Computed lattice parameter c, volume per atom and density of selected crystals with the hcp structure

The table lists the lattice parameter c, volume per atom and density of 10 crystals with the hcp structure, calculated with PET-MAD-S 1.6 in UPET 0.3.1.

```
crystal,c (Å),volume per atom (Å³),density (g/cm³)
Be,3.567,8.0,1.9
Cu,4.142,11.5,9.2
Os,4.328,14.1,22.5
Ti,4.681,17.4,4.6
Pt,4.752,15.5,20.9
Li,5.109,21.1,0.5
Sc,5.315,25.2,3.0
Lu,5.533,28.1,10.3
Y,5.743,33.6,4.4
Bi,5.878,31.2,11.1
```

Os has the highest density in the table, 22.5 g/cm³, and Li has the lowest, 0.5 g/cm³. For these crystals, knowing the density says little about the lattice parameter c.